## Calculated density and Debye temperature of crystals of space group Pm-3m that contain tellurium

The table below gives the calculated density and Debye temperature of 16 crystals of space group Pm-3m that contain tellurium, obtained with PET-OMAD-S in UPET 0.3.1.

\begin{tabular}{lrr}
\hline
crystal & density (g/cm³) & elastic Debye temperature (K) \\
\hline
Ba3PbTe4 & 5.9 & 159.1 \\
SrPb3Te4 & 7.4 & 162.6 \\
Pb4Te3Se & 8.3 & 164.6 \\
Pb4TeSe3 & 8.3 & 171.2 \\
Ba4Te3Se & 5.2 & 173.7 \\
Sr3PbTe4 & 5.7 & 187.6 \\
BaSr3Te4 & 5.0 & 193.7 \\
ZnCd3Te4 & 7.3 & 195.2 \\
Sr3SnTe4 & 5.3 & 201.4 \\
Sr3CaTe4 & 4.8 & 213.4 \\
Ca3PbTe4 & 5.5 & 215.0 \\
Sr4Te3Se & 4.9 & 217.6 \\
Sr4Te3S & 4.7 & 229.7 \\
SrCa3Te4 & 4.6 & 233.5 \\
Sr4TeS3 & 4.1 & 284.7 \\
Mg4TeS3 & 3.4 & 437.7 \\
\hline
\end{tabular}

The density generally runs against the Debye temperature: where one is higher, the other is usually lower. One exception is Pb4TeSe3, whose Debye temperature of 171.2 K is higher than the 159.1 K of Ba3PbTe4, whilst its density, 8.3 g/cm³, is higher than 5.9 g/cm³. Likewise, ZnCd3Te4 has a higher Debye temperature than Ba4Te3Se (195.2 K and 173.7 K respectively), although the density of ZnCd3Te4, 7.3 g/cm³, is higher than that of Ba4Te3Se, 5.2 g/cm³.